For this exercise we calculated the change in volume per atom and distance to the site's neighbours of 11 point defects in crystals that contain tin with GFN1-xTB, using tblite, and collected the results in the table.

```
crystal    crystal structure                      defect  change in volume (%)  mean distance to neighbours (Å)
Si5Ge4Sn                Imm2                      20% Ga                  3.96                             2.57
SiGeSn2                P-4m2                      25% Sb                  2.12                             2.81
Si3Ge5Sn2                 C2  Sb-doped, cell of 30 atoms                  1.54                             2.65
SiGe2Sn                  R3m                      25% Bi                  1.49                             2.69
Si7SnC8                F-43m  Sb-doped, cell of 32 atoms                  1.24                             2.13
GeSn                wurtzite  As-doped, cell of 36 atoms                  0.10                             2.67
Si2Sn                  P-3m1   P-doped, cell of 24 atoms                 -0.69                             2.53
Si7Ge6Sn                 R3m  Al-doped, cell of 42 atoms                 -0.71                             2.52
Si11Sn                    Cm   P-doped, cell of 36 atoms                 -0.80                             2.48
Si2Ge3Sn                P3m1  As-doped, cell of 24 atoms                 -0.99                             2.50
SiGe4Sn                 P3m1   P-doped, cell of 24 atoms                 -2.21                             2.47
```

- The change in volume per atom ranges from -2.21 % for P-doped SiGe4Sn to 3.96 % for Si5Ge4Sn with 20% Ga.
- Crystals with a larger distance to the site's neighbours mostly have a larger change in volume per atom as well, although this is a tendency rather than a strict rule.
- Compare SiGe2Sn with 25% Bi with Si5Ge4Sn with 20% Ga. Although SiGe2Sn with 25% Bi has the larger distance to the site's neighbours of the two (2.69 Å against 2.57 Å), its change in volume per atom of 1.49 % is smaller than the 3.96 % of Si5Ge4Sn with 20% Ga.